This table contains 7 crystals of space group R-3m that contain sulfur. Their bulk modulus, elastic constant C13 and Poisson's ratio were not taken from experiment but calculated with PET-OMAD-S in UPET.

| crystal | bulk modulus (GPa) | C13 (GPa) | Poisson's ratio |
|---|---|---|---|
| Ge4TeS3 | 65.04 | 51.89 | 0.270 |
| Sn2TeS | 51.87 | 43.74 | 0.297 |
| SrCa4S5 | 58.78 | 38.39 | 0.233 |
| Mg8Te3Se4S | 58.67 | 35.83 | 0.239 |
| LiPt2S3 | 43.44 | 26.77 | 0.368 |
| NaInS2 | 47.79 | 24.74 | 0.246 |
| RbLaS2 | 32.70 | 15.88 | 0.267 |

Of all entries, Ge4TeS3 has the highest bulk modulus, at 65.04 GPa, and RbLaS2 the lowest, at 32.70 GPa. Crystals with a higher bulk modulus tend to have a higher elastic constant C13 as well. Against this tendency, the elastic constant C13 of SrCa4S5 (38.39 GPa) is lower than that of Sn2TeS (43.74 GPa), even though the bulk modulus of SrCa4S5 (58.78 GPa) is higher than that of Sn2TeS (51.87 GPa). The 3 crystals that contain tellurium have a mean bulk modulus of 58.53 GPa, the remaining ones a mean of 45.68 GPa.